Runs with PBEsol in SIESTA give the surface energy, mean nearest-neighbour distance and band gap of 9 films that contain sulfur shown below.

| crystal | crystal structure | film | surface energy (J/m²) | mean nearest-neighbour distance (Å) | band gap (eV) |
|---|---|---|---|---|---|
| Ba2ZrS4(100) | I4/mmm | 9.9 Å | 0.5 | 2.65 | 1.163 |
| TaHgS2(11-20) | R-3m | 9.9 Å | 0.7 | 2.48 | 0.000 |
| BaNiS2(100) | P4/nmm | 4.3 Å | 0.8 | 2.40 | 0.000 |
| LaS(001) | rock salt | 11.6 Å | 0.8 | 2.85 | 0.000 |
| KYS2(11-20) | R-3m | 4.1 Å | 0.6 | 2.71 | 3.142 |
| InCuSeS(11-20) | P3m1 | 6.0 Å | 0.4 | 2.39 | 0.553 |
| NiS2(110) | Pa-3 | 7.8 Å | 0.9 | 2.15 | 0.000 |
| Pb2SeS(11-20) | R-3m | 8.5 Å | 0.4 | 2.80 | 1.147 |
| CdHgS2(11-20) | P3m1 | 6.2 Å | 0.4 | 2.49 | 1.901 |

As a rule, where the band gap is larger, the surface energy is lower. Compare KYS2(11-20) with InCuSeS(11-20): the band gap of KYS2(11-20) is larger at 3.142 eV (against 0.553 eV), but its surface energy of 0.6 J/m² is higher than the 0.4 J/m² of InCuSeS(11-20).